The volume per atom and formation energy of crystals that contain lithium from calculation

Collected below are the volume per atom and formation energy of 9 crystals that contain lithium, obtained from PBEsol calculations carried out with VASP 6.6.1.

| crystal | structure | volume per atom (Å³) | formation energy (eV/atom) |
|---|---|---|---|
| Li2SnTe3 | Cc | 31.59 | -0.53 |
| Li3BiSe4 | Cmmm | 20.37 | -0.68 |
| LiGaGe | half-Heusler | 17.45 | -0.29 |
| Li3Ge2 | P4/mbm | 16.54 | -0.28 |
| BaLiCuO2 | P-4m2 | 15.78 | -1.71 |
| Na2Li2SO | R3m | 15.29 | -1.22 |
| Li2NbSbO6 | Amm2 | 14.20 | -1.98 |
| Li2TaNbO6 | C2/c | 11.93 | -2.68 |
| LiBiO3 | R32 | 11.87 | -1.29 |

Where the volume per atom is larger, the formation energy is usually higher too. A comparison of Li2SnTe3 with Li3Ge2 runs the other way. With 31.59 Å³ against 16.54 Å³, the volume per atom of Li2SnTe3 is larger, while its formation energy, -0.53 eV/atom against -0.28 eV/atom, is lower. Another departure concerns Li2NbSbO6, whose volume per atom of 14.20 Å³ is larger than the 11.87 Å³ of LiBiO3. Even so, the formation energy of Li2NbSbO6 (-1.98 eV/atom) is lower than that of LiBiO3 (-1.29 eV/atom).